For 11 crystals of space group P4_2/mmc, we calculated the transverse speed of sound, elastic constant C12, longitudinal speed of sound and shear modulus using MACE-MPA-0 as implemented in MACE 0.3.16, and the results are collected here.

| crystal | transverse speed of sound (km/s) | C12 (GPa) | longitudinal speed of sound (km/s) | shear modulus (GPa) |
|---|---|---|---|---|
| PtS | 1.655 | 59 | 3.98 | 27.07 |
| CuO | 2.129 | 73 | 5.33 | 26.76 |
| ReW3 | 2.240 | 203 | 4.88 | 95.97 |
| MnPtSn | 1.802 | 80 | 3.96 | 32.27 |
| BaSrZrPbO6 | 3.220 | 98 | 5.76 | 68.42 |
| MnPtBi | 1.467 | 62 | 3.22 | 24.73 |
| MnPtGe | 1.575 | 89 | 3.95 | 24.48 |
| NbNiSi | 2.386 | 161 | 5.48 | 36.92 |
| TaW3 | 2.153 | 164 | 4.52 | 84.01 |
| MnPtAs | 1.596 | 88 | 3.98 | 24.93 |
| PdS | 1.937 | 48 | 4.66 | 22.31 |

Among these crystals, ReW3 has the highest elastic constant C12 (203 GPa) and PdS the lowest (48 GPa). As a general tendency, the elastic constant C12 is higher in crystals whose shear modulus is higher. For PtS and MnPtGe the pattern is reversed: PtS leads in shear modulus (27.07 GPa against 24.48 GPa), yet its elastic constant C12 is lower (59 GPa against 89 GPa). The mean elastic constant C12 comes to 76 GPa across the 5 crystals that contain platinum, and to 124 GPa across the others.